This section treats 12 oxygen interstitials. The table gives their defect formation energy and maximum gap near the Fermi level, each computed with PBEsol in the unnamed plane-wave code.

\begin{tabular}{lrrrr}
\hline
crystal & crystal structure & defect & defect formation energy (eV) & max. gap near the Fermi level (eV) \\
\hline
NbAlO4 & Pbcn & O interstitial, cell of 49 atoms & 2.342 & 2.6 \\
Zn5Cd2Se2S5 & R3m & O interstitial, cell of 43 atoms & 0.265 & 1.2 \\
AlIn3N4 & P-43m & O interstitial, cell of 33 atoms & 0.493 & 0.2 \\
Zn3AlInO6 & R3m & O interstitial, cell of 34 atoms & 1.698 & 1.0 \\
BaTiO3 & P4mm & O interstitial, cell of 31 atoms & 1.649 & 1.8 \\
SrAu2O4 & I4\_1/a & O interstitial, cell of 29 atoms & 1.418 & 1.6 \\
MgSb2O6 & P4\_2/mnm & O interstitial, cell of 37 atoms & 2.129 & 1.4 \\
Ga3PO7 & R3m & O interstitial, cell of 34 atoms & 2.089 & 2.3 \\
ScFeBi2O6 & R3 & O interstitial, cell of 31 atoms & 1.288 & 0.5 \\
Hf2GeSnO8 & Immm & O interstitial, cell of 37 atoms & 1.379 & 2.4 \\
Mg2SeS & R3m & O interstitial, cell of 33 atoms & -0.818 & 2.2 \\
MoO3 & P2\_1/c & O interstitial, cell of 33 atoms & 4.052 & 0.8 \\
\hline
\end{tabular}

For the maximum gap near the Fermi level, the O interstitial in NbAlO4 marks the upper end of the table at 2.6 eV, and the O interstitial in AlIn3N4 marks the lower end at 0.2 eV. In this table the maximum gap near the Fermi level and the defect formation energy show no clear relation. The calculations treat the defects as neutral and take the pure elements as the source and sink of the exchanged atoms.